# Table of density of states near the Fermi level, net spin moment per atom and degree of spin polarisation near the Fermi level for crystals that contain titanium

For 6 crystals that contain titanium, the density of states near the Fermi level, net spin moment per atom and degree of spin polarisation near the Fermi level were calculated with r2SCAN using VASP 6.6.1, and the results are collected in the table below. The geometries used here were obtained from an earlier relaxation with PBEsol.

| crystal | structure | DOS within 0.2 eV of the Fermi level (states/eV per atom) | net moment per atom (μB) | degree of spin polarisation (%) |
|---|---|---|---|---|
| Ti3Ga | Fm-3m | 0.78 | 0.565 | 26 |
| TiTaCoRu | Pmmm | 0.45 | 0.427 | 51 |
| BaTi2Sb2S | P4/mmm | 0.55 | 0.414 | 46 |
| La2TiCoO6 | Fm-3m | 0.43 | 0.300 | 99 |
| CsTiSeO | Pmm2 | 0.16 | 0.250 | 85 |
| ScTi2BiO6 | R3 | 0.41 | 0.198 | 93 |

As a rule, though not in every case, the density of states near the Fermi level is higher where the net spin moment per atom is larger. The tendency does not hold for TiTaCoRu and BaTi2Sb2S. The net spin moment per atom is 0.427 μB for TiTaCoRu and 0.414 μB for BaTi2Sb2S, while the density of states near the Fermi level is 0.45 states/eV per atom and 0.55 states/eV per atom respectively, so the density of states near the Fermi level of TiTaCoRu is lower.